Listed here are 12 crystals that contain beryllium with their volume per atom and density. The values come from calculations with PBE, run in the unnamed plane-wave code. Unlike the other columns, the mean atomic mass requires no calculation beyond the formula.

| crystal | structure | mean atomic mass (u) | volume per atom (Å³) | density (g/cm³) |
|---|---|---|---|---|
| Be7Te | P-6 | 23.84 | 12.76 | 3.1 |
| Be2Hg | R3m | 72.87 | 14.02 | 8.6 |
| Be2P | P-6m2 | 16.33 | 14.10 | 1.9 |
| ZnBe4Te | Cm | 38.17 | 14.60 | 4.3 |
| Be3SbP | Pm-3m | 35.95 | 15.22 | 3.9 |
| BeGe | P-3m1 | 40.82 | 15.24 | 4.4 |
| BeS2 | I-42d | 24.38 | 15.71 | 2.6 |
| Be2S3 | C2 | 22.84 | 16.02 | 2.4 |
| Be5Te2 | R-3m | 42.89 | 16.09 | 4.4 |
| Be3S5 | I-4m2 | 23.42 | 17.41 | 2.2 |
| BeAlS3 | P6/mmm | 26.43 | 20.74 | 2.1 |
| Sc4Be | Pm-3m | 37.77 | 23.57 | 2.7 |

The mean atomic mass and the density mostly rise together in this table. Against the trend, BeAlS3 combines a higher mean atomic mass than Be7Te (26.43 u versus 23.84 u) with a lower density (2.1 g/cm³ versus 3.1 g/cm³).

Volumes per atom of 20.74 Å³ for BeAlS3 and 12.76 Å³ for Be7Te explain the order. The atoms of BeAlS3 are heavier, yet they take up more room by a greater factor, so BeAlS3 is the less dense crystal. Among the 4 crystals that contain sulfur, the density averages 2.3 g/cm³. The remaining crystals average 4.2 g/cm³. In this set the density is highest for Be2Hg (8.6 g/cm³) and lowest for Be2P (1.9 g/cm³).